# Exercise: density of states near the Fermi level, distance to the site's neighbours and change in volume per atom across lead-doped crystals

Here 10 lead-doped crystals are compared by their density of states near the Fermi level, distance to the site's neighbours and change in volume per atom, each value calculated with PBEsol as implemented in VASP.

```
crystal,crystal structure,defect,DOS within 0.4 eV of the Fermi level (states/eV per atom),mean distance to neighbours (Å),change in volume (%)
SbTe2,CdI2 type,"Pb-doped, cell of 27 atoms",0.60,3.154,0.6
YAl3,Cu3Au type,"Pb-doped, cell of 32 atoms",0.33,3.086,1.8
In3Bi3S8,R-3m,"Pb-doped, cell of 28 atoms",0.20,2.928,1.2
Al5Cu,P-3m1,"Pb-doped, cell of 24 atoms",0.39,2.891,4.4
Al5Mo,P6_322,"Pb-doped, cell of 36 atoms",0.21,2.875,2.1
AlGa2Sb2P,P3m1,"Pb-doped, cell of 24 atoms",0.13,2.862,2.9
LiZn,Fd-3m,"Pb-doped, cell of 32 atoms",0.30,2.779,3.2
HfTiN,Cmmm,"Pb-doped, cell of 24 atoms",0.52,2.491,3.4
LiInO,P4/mmm,"Pb-doped, cell of 24 atoms",0.16,2.357,1.6
Hf2Ti6CN7,I4/mmm,"Pb-doped, cell of 32 atoms",0.39,2.345,4.4
```

No clear connection between change in volume per atom and density of states near the Fermi level can be read from these values. At the top of the range stands Pb-doped SbTe2, with a density of states near the Fermi level of 0.60 states/eV per atom. At the bottom stands Pb-doped AlGa2Sb2P, with 0.13 states/eV per atom.